Calculated minimum direct gaps of crystals that contain phosphorus

Listed below are the minimum direct gaps of 11 crystals that contain phosphorus, as calculated with PBE in GPAW. The mean atomic mass is not a result of the calculations. It follows directly from the chemical formula.

```
crystal    structure  minimum direct gap (eV)  mean atomic mass (u)
In2BP3         I-4m2                      0.3                 55.56
AlGa5As5P         Pm                      0.6                 65.10
Na3VP2Cl2       Fmm2                      0.7                 31.59
Ba2TaPS6         R-3                      0.7                 67.89
Al2GaAs2P      I-4m2                      1.3                 50.75
Ga6AsP5           C2                      1.4                 54.01
AlB2P3        Cmc2_1                      1.4                 23.59
Mg2PBr          R-3m                      1.4                 39.87
TaNbP2O10         Pm                      2.5                 35.41
Li2NbPO6          R3                      3.1                 23.38
GaPO4            I-4                      5.1                 27.45
```

Crystals with a higher mean atomic mass mostly have a smaller minimum direct gap, though not every pair follows this. Not every pair follows this. Ga6AsP5 has a higher mean atomic mass than Na3VP2Cl2, 54.01 u against 31.59 u, yet its minimum direct gap is larger: 1.4 eV against 0.7 eV. Ba2TaPS6 and In2BP3 form a further exception. The mean atomic mass of Ba2TaPS6, 67.89 u, is higher than the 55.56 u of In2BP3, whereas the minimum direct gap of Ba2TaPS6, 0.7 eV, is larger than the 0.3 eV of In2BP3. The 3 crystals that contain oxygen have a mean minimum direct gap of 3.6 eV. For the others, the mean is 1.0 eV. The largest minimum direct gap in the table belongs to GaPO4, at 5.1 eV, and the smallest to In2BP3, at 0.3 eV.